# Crystals of three elements: volume per atom, maximum zone-centre phonon frequency without LO shift, minimum direct gap and minimum optical phonon frequency

In this example, 6 crystals of three elements are compared. Their volume per atom, maximum zone-centre phonon frequency without LO shift, minimum direct gap and minimum optical phonon frequency were calculated with r2SCAN, using GPAW 26.7.0.

```
crystal           volume per atom (Å³)  max. phonon at Γ, no LO shift (cm⁻¹)  minimum direct gap (eV)  min. optical phonon at Γ (cm⁻¹)
Sn2PbTe3 (P-3m1)                  33.0                                 131.3                    0.404                              -33
In4SbP3 (P-43m)                   27.8                                 302.6                    0.354                               56
Cd2SeS (P6_3mc)                   27.0                                 289.7                    1.169                               27
NaBiSe2 (R-3m)                    26.9                                 169.0                    1.593                               66
AlInAs2 (R3m)                     25.5                                 354.3                    1.061                               59
Na3PSe4 (I-43m)                   24.4                                 412.3                    1.516                               70
```

The smallest minimum direct gap in this set, 0.354 eV, belongs to In4SbP3, and the largest minimum direct gap, 1.593 eV, belongs to NaBiSe2. In general, the minimum optical phonon frequency tends to be higher where the minimum direct gap is larger. This is a tendency, not a strict rule. Not all crystals follow the trend, as Sn2PbTe3 and In4SbP3 show. The minimum direct gap is larger for Sn2PbTe3 (0.404 eV versus 0.354 eV), but the minimum optical phonon frequency of Sn2PbTe3, -33 cm⁻¹, is lower than that of In4SbP3, 56 cm⁻¹. If only the 3 crystals that contain selenium are considered, a mean minimum direct gap of 1.426 eV is obtained, compared with 0.606 eV for the remaining crystals.

In the table of phonon frequencies, a negative value is used to stand for an imaginary frequency. Such a frequency indicates that the structure is not stable in this form.